This table lists the band gap and effective hole mass of 6 crystals of space group Pmm2, which I calculated with LDA in GPAW. All structures come from an earlier relaxation with PBE+D3(BJ), and I used them as they were. Note on the mean atomic mass: it is derived from the formula, not from the calculations.

```
crystal   band gap (eV)  mean atomic mass (u)  hole mass (mₑ)
AlB3P2N2            0.5                 18.67            0.34
B2PN                0.4                 16.65            0.52
Mo2TeSe3            0.6                 92.74            1.13
GaB3P2N2            0.5                 24.01            0.34
ZnSn3O4             0.5                 60.69            0.68
WMo3S8              0.7                 60.68            0.69
```

Most crystals with a larger band gap also come out with a higher mean atomic mass. WMo3S8 has a larger band gap than Mo2TeSe3 (0.7 eV against 0.6 eV), yet its mean atomic mass is lower (60.68 u against 92.74 u). The mean band gap comes to 0.5 eV over the 3 crystals that contain boron, and to 0.6 eV over all others. The band gap ranges from 0.4 eV for B2PN up to 0.7 eV for WMo3S8.